The table below gives the band gap on the k-point mesh and maximum atomic spin moment of 7 crystals of space group P-31c, calculated with r2SCAN in VASP 6.6.1. Structural relaxation was done beforehand, with PBE+U. A gap below 0.1 eV counts as zero. Mean atomic masses are derived from the formulas and are not outputs of the calculations.

| crystal | mean atomic mass (u) | gap on the k-point mesh (eV) | max. spin moment of an atom (μB) |
|---|---|---|---|
| SrVCuF6 | 35.12 | 0.00 | 2.01 |
| NaSrNiF6 | 31.48 | 0.00 | 1.00 |
| LiCdNiF6 | 32.45 | 0.90 | 2.21 |
| NaMgNiF6 | 24.44 | 0.95 | 2.21 |
| NaCaNiF6 | 26.19 | 1.04 | 2.22 |
| LiZnCrF6 | 26.48 | 3.19 | 2.87 |
| SrLiCrF6 | 28.95 | 3.48 | 2.87 |

Consider NaMgNiF6 0.95 eV, NaCaNiF6 1.04 eV, NaSrNiF6 0.00 eV. A single element moves down its group, yet the band gap on the k-point mesh does not change in one direction only. On the whole, the band gap on the k-point mesh and the maximum atomic spin moment rise together: a larger band gap on the k-point mesh mostly goes with a larger maximum atomic spin moment. On average, the band gap on the k-point mesh is 2.52 eV for the 3 crystals that contain lithium, and 0.50 eV for the rest.